The table lists the calculated electron affinity, ionisation energy and band gap of 6 films with (110) faces, obtained with LDA in GPAW with local orbitals. The calculations use structures relaxed earlier with rev-vdW-DF2.

```json
[
  {"crystal": "PbS(110)", "film": "8 Å, Pb at the surface", "electron affinity (eV)": 3.5, "ionisation energy (eV)": 4.7, "band gap (eV)": 1.2},
  {"crystal": "MgSn2PbS4(110)", "film": "12 Å, Mg at the surface", "electron affinity (eV)": 3.6, "ionisation energy (eV)": 4.5, "band gap (eV)": 0.9},
  {"crystal": "GePb2Se3(110)", "film": "13 Å, Ge at the surface", "electron affinity (eV)": 4.8, "ionisation energy (eV)": 5.3, "band gap (eV)": 0.5},
  {"crystal": "SnPb2Se3(110)", "film": "13 Å, Sn at the surface", "electron affinity (eV)": 4.3, "ionisation energy (eV)": 5.0, "band gap (eV)": 0.7},
  {"crystal": "PbSe(110)", "film": "13 Å, Pb at the surface", "electron affinity (eV)": 4.0, "ionisation energy (eV)": 4.7, "band gap (eV)": 0.8},
  {"crystal": "PbSnS2(110)", "film": "12 Å, Pb at the surface", "electron affinity (eV)": 3.4, "ionisation energy (eV)": 4.4, "band gap (eV)": 1.0}
]
```

A larger electron affinity tends to go with a smaller band gap. The tendency does not hold for PbS(110) and PbSnS2(110): the electron affinity of PbS(110) is larger (3.5 eV against 3.4 eV), while its band gap is larger (1.2 eV against 1.0 eV). Among these crystals the band gap is largest for PbS(110) (1.2 eV) and smallest for GePb2Se3(110) (0.5 eV). The band gap averages 1.0 eV among the 3 crystals that contain sulfur and 0.7 eV among the rest.